### Calculated maximum shift of a host atom, density of states near the Fermi level and outward shift of the neighbours of point defects in crystals that contain hydrogen

We ran PBEsol calculations in VASP 6.6.1 on 12 point defects in crystals that contain hydrogen and collected their maximum shift of a host atom, density of states near the Fermi level and outward shift of the neighbours in the table below.

| crystal | crystal structure | defect | max. shift of a host atom (Å) | DOS within 0.4 eV of the Fermi level (states/eV per atom) | mean outward shift of neighbours (Å) |
|---|---|---|---|---|---|
| La2H5 | I4_1/amd | La vacancy, cell of 27 atoms | 0.434 | 0.1 | 0.27 |
| SrGa2H2 | P-3m1 | Sr vacancy, cell of 39 atoms | 0.083 | 0.1 | 0.05 |
| BaAlAgH6 | F-43m | Ag vacancy, cell of 35 atoms | 0.152 | 0.1 | 0.12 |
| InBiH6 | P4/mmm | Bi vacancy, cell of 31 atoms | 0.218 | 0.1 | 0.17 |
| LuH2 | fluorite | Lu vacancy, cell of 23 atoms | 0.140 | 0.2 | 0.14 |
| LaH2 | fluorite | La vacancy, cell of 47 atoms | 0.298 | 0.3 | 0.30 |
| TiH2 | I4/mmm | H vacancy, +1.6% biaxial strain in the (001) plane, cell of 23 atoms | 0.056 | 0.4 | -0.02 |
| SrTiCuH6 | F-43m | Cu vacancy, cell of 35 atoms | 0.150 | 0.6 | 0.09 |
| MgNiH2 | P4/mmm | Mg vacancy, +1% biaxial strain in the (001) plane, cell of 31 atoms | 0.148 | 0.2 | -0.09 |
| TiNbH4 | R-3m | Nb-on-Ti antisite, cell of 24 atoms | 0.039 | 0.4 | 0.03 |
| NiH | rock salt | H vacancy, cell of 31 atoms | 0.018 | 0.5 | -0.02 |
| AlFe3H | Pm-3m | Al-on-Fe antisite, cell of 40 atoms | 0.156 | 0.8 | 0.16 |

The largest outward shift of the neighbours belongs to the La vacancy in LaH2, with 0.30 Å, and the smallest outward shift of the neighbours to the Mg vacancy in MgNiH2, with -0.09 Å. Crystals with a larger outward shift of the neighbours tend to have a larger maximum shift of a host atom as well, though this is a tendency and not a strict rule.

For the Nb-on-Ti antisite in TiNbH4 and the Mg vacancy in MgNiH2 the rule breaks down. The outward shift of the neighbours is 0.03 Å for the Nb-on-Ti antisite in TiNbH4 and -0.09 Å for the Mg vacancy in MgNiH2, while the maximum shift of a host atom is 0.039 Å for the Nb-on-Ti antisite in TiNbH4 and 0.148 Å for the Mg vacancy in MgNiH2, so the maximum shift of a host atom of the Nb-on-Ti antisite in TiNbH4 is smaller. We see the same kind of break with the Lu vacancy in LuH2 and the Cu vacancy in SrTiCuH6 too. For outward shift of the neighbours, the Lu vacancy in LuH2 has 0.14 Å and the Cu vacancy in SrTiCuH6 has 0.09 Å, so the outward shift of the neighbours of the Lu vacancy in LuH2 is larger. For maximum shift of a host atom, however, the Lu vacancy in LuH2 has 0.140 Å and the Cu vacancy in SrTiCuH6 has 0.150 Å, which means the maximum shift of a host atom of the Lu vacancy in LuH2 is smaller.